Using VASP with SCAN, we calculated the band gaps of 11 crystals that contain hafnium, and the results are collected in the table. Relaxation of the structures had been done with PBEsol ahead of these runs. Mean atomic mass is not a calculated result but follows from the chemical formula.

| crystal | band gap (eV) | mean atomic mass (u) |
|---|---|---|
| HfPt (Cmcm) | 0.000 | 186.79 |
| HfVN2 (P-6m2) | 0.000 | 64.36 |
| HfCo6Ge6 (P6/mmm) | 0.000 | 74.45 |
| HfWO4 (P4/mmm) | 0.000 | 71.05 |
| ZrHf5N6 (P4/mmm) | 0.000 | 88.98 |
| Sr2HfPbO6 (Pmm2) | 1.243 | 65.69 |
| BaHfGa2O6 (I-42m) | 3.287 | 55.13 |
| Ba2ZrHfO6 (P4/mmm) | 3.820 | 64.04 |
| HfSi3O8 (C2/m) | 4.032 | 32.56 |
| ZrHfO4 (R-3m) | 4.038 | 55.62 |
| HfGeO4 (P4/nbm) | 4.430 | 52.52 |

Splitting the table, the 7 crystals that contain oxygen average 2.979 eV in band gap, while the others average 0.000 eV. In general, a larger band gap goes with a lower mean atomic mass in this table. Consider Sr2HfPbO6 and HfVN2. Although the band gap of Sr2HfPbO6 is larger (1.243 eV against 0.000 eV), its mean atomic mass is higher: 65.69 u against 64.36 u.